We calculate density and mean nearest-neighbour distance for 11 crystals of space group R-3m with SevenNet-l3i5, using SevenNet, and list them below. Unlike the other values, the mean atomic mass follows directly from the formula.

<table>
<tr><th>crystal</th><th>density (g/cm³)</th><th>mean nearest-neighbour distance (Å)</th><th>mean atomic mass (u)</th></tr>
<tr><td>YMn2O4</td><td>4.7</td><td>2.083</td><td>37.54</td></tr>
<tr><td>Ba3Cr2O8</td><td>5.0</td><td>1.948</td><td>49.54</td></tr>
<tr><td>Al4Ni3Cu</td><td>5.9</td><td>2.486</td><td>43.44</td></tr>
<tr><td>InCu3O2</td><td>6.0</td><td>1.946</td><td>56.24</td></tr>
<tr><td>ZrVC2</td><td>6.3</td><td>2.189</td><td>41.55</td></tr>
<tr><td>EuAgO2</td><td>6.7</td><td>2.138</td><td>72.96</td></tr>
<tr><td>TlSbTe2</td><td>6.9</td><td>3.197</td><td>145.34</td></tr>
<tr><td>ZrNbC2</td><td>7.1</td><td>2.287</td><td>52.04</td></tr>
<tr><td>Bi4Te3</td><td>8.1</td><td>3.129</td><td>174.10</td></tr>
<tr><td>Mn3Fe3Ge2</td><td>8.4</td><td>2.466</td><td>59.70</td></tr>
<tr><td>Pd3Bi2Se2</td><td>9.8</td><td>2.650</td><td>127.88</td></tr>
</table>

The density ranges from 4.7 g/cm³ for YMn2O4 to 9.8 g/cm³ for Pd3Bi2Se2. A higher mean atomic mass mostly goes with a higher density.

Exceptions exist, among them TlSbTe2 and Mn3Fe3Ge2. The mean atomic mass of TlSbTe2 is higher (145.34 u versus 59.70 u), while its density is lower (6.9 g/cm³ versus 8.4 g/cm³). TlSbTe2 is less dense than Mn3Fe3Ge2 even with heavier atoms, because its atoms take up more room (34.763 Å³ against 11.847 Å³). Density divides mean atomic mass by volume per atom, and here the volume term wins.